For 12 films that contain silicon, the electron affinity, ionisation energy and band gap were calculated with PBE+D3 using VASP, and the results are given below. The crystal structures had been relaxed with PBEsol before these calculations.

```
crystal         crystal structure              film  electron affinity (eV)  ionisation energy (eV)  band gap (eV)
Li2CdSiO4(100)               C2/m            14.4 Å                   0.936                     2.7           1.74
SiC(10-10)                 P6_3mc   8.0 Å, H-capped                   2.281                     5.0           2.75
MgSiN2(11-20)                 R3m             9.2 Å                   3.095                     4.7           1.57
SiGe2Sn(110)                I-42d  10.3 Å, H-capped                   3.570                     4.5           0.91
Si2PbC3(11-20)               P3m1             9.9 Å                   3.756                     4.2           0.47
SiGe7(110)                   C2/m  13.0 Å, H-capped                   3.862                     4.4           0.55
SnGeSiC(11-20)                R3m             7.5 Å                   4.328                     4.5           0.15
SiO2(001)                P4_12_12             7.0 Å                   4.451                     8.1           3.61
Si2GeC(100)                Pmn2_1             9.9 Å                   4.482                     4.9           0.37
Si2GeN4(010)               P2_1/m             5.9 Å                   4.575                     6.2           1.62
Ge2SiN4(010)               P2_1/m             7.6 Å                   4.920                     5.9           0.97
SiGeO4(100)                  C2/m            13.1 Å                   5.946                     6.3           0.40
```

- The calculated ionisation energy was highest for SiO2(001) (8.1 eV) and lowest for Li2CdSiO4(100) (2.7 eV).
- As a tendency, the electron affinity was larger for crystals with a higher ionisation energy.
- One exception was SiC(10-10): its ionisation energy was higher than that of SiGe7(110) (5.0 eV against 4.4 eV), yet its electron affinity was smaller (2.281 eV against 3.862 eV).
- The comparison of SiO2(001) with Ge2SiN4(010) gave another exception. SiO2(001) had the higher ionisation energy, at 8.1 eV against 5.9 eV, and yet its electron affinity was smaller, at 4.451 eV against 4.920 eV.